Calculated lattice parameter a and elastic constant C33 of crystals of space group P31m that contain nitrogen

This table holds lattice parameter a and elastic constant C33 for 15 crystals of space group P31m that contain nitrogen. The calculations used PET-MAD-S 1.6 as implemented in UPET 0.3.1.

| crystal | a (Å) | C33 (GPa) |
|---|---|---|
| YIn5N6 | 6.24 | 179.23 |
| ScIn5N6 | 6.14 | 201.65 |
| Al6P5N | 6.47 | 203.79 |
| Al2Ga3InP3N3 | 6.11 | 244.93 |
| Sc5AlN6 | 6.29 | 276.84 |
| ScAl2In3N6 | 5.86 | 276.87 |
| In5BN6 | 5.86 | 288.02 |
| AlGa3In2N6 | 5.70 | 327.81 |
| TaNbN | 5.32 | 330.13 |
| Al2Ga3InN6 | 5.57 | 355.19 |
| TiWN | 5.15 | 362.14 |
| Al5GaN6 | 5.40 | 366.85 |
| AlB5P5N | 5.52 | 438.88 |
| B6P5N | 5.36 | 492.23 |
| ScAl2B3N6 | 5.09 | 601.60 |

Of all crystals here, Al6P5N has the largest lattice parameter a (6.47 Å) and ScAl2B3N6 the smallest lattice parameter a (5.09 Å). Where the elastic constant C33 is higher, the lattice parameter a is usually smaller. AlB5P5N and TaNbN break the trend. With 438.88 GPa, the elastic constant C33 of AlB5P5N is higher than the 330.13 GPa of TaNbN. The lattice parameter a of AlB5P5N is larger, though: 5.52 Å against 5.32 Å. Al6P5N and YIn5N6 break the trend too. The elastic constant C33 is 203.79 GPa for Al6P5N and 179.23 GPa for YIn5N6, so it is higher for Al6P5N. The lattice parameter a is 6.47 Å for Al6P5N and 6.24 Å for YIn5N6, so Al6P5N's lattice parameter a is larger.

These calculations do not show whether all of these crystals can be made. Some exist only on paper.